### Crystals of space group R-3, calculated density and mean nearest-neighbour distance

The table lists the density and mean nearest-neighbour distance of 13 crystals of space group R-3, calculated with PBE in VASP 6.6.1.

\begin{tabular}{lrr}
\hline
crystal & density (g/cm³) & mean nearest-neighbour distance (Å) \\
\hline
ScGaF6 & 3.229 & 1.9335 \\
Cr3MoO12 & 3.680 & 1.7613 \\
FeCuC2O6 & 4.057 & 1.4676 \\
FeNiC2O6 & 4.075 & 1.4633 \\
Sc4ZrTi2O12 & 4.248 & 2.0138 \\
TiVO3 & 4.732 & 1.9877 \\
VMnB2Se6 & 4.931 & 2.0871 \\
ScAlGa2O6 & 4.990 & 1.9440 \\
Al6WO12 & 5.040 & 1.8838 \\
Sn & 6.134 & 2.9001 \\
La2MgCrO6 & 6.240 & 2.0374 \\
La2ScFeO6 & 6.277 & 2.0792 \\
La2CrFeO6 & 6.573 & 2.0740 \\
\hline
\end{tabular}

Density ranges from 3.229 g/cm³ for ScGaF6 to 6.573 g/cm³ for La2CrFeO6. Mean nearest-neighbour distance and density tend to rise together in this table. An exception: Sc4ZrTi2O12, with mean nearest-neighbour distance 2.0138 Å, has a density of 4.248 g/cm³, while Al6WO12, with mean nearest-neighbour distance 1.8838 Å, has 5.040 g/cm³. So Sc4ZrTi2O12 has the larger mean nearest-neighbour distance, but its density is lower. VMnB2Se6 and La2CrFeO6 have nearly the same mean nearest-neighbour distance (2.0871 Å and 2.0740 Å) but clearly different density (4.931 g/cm³ and 6.573 g/cm³).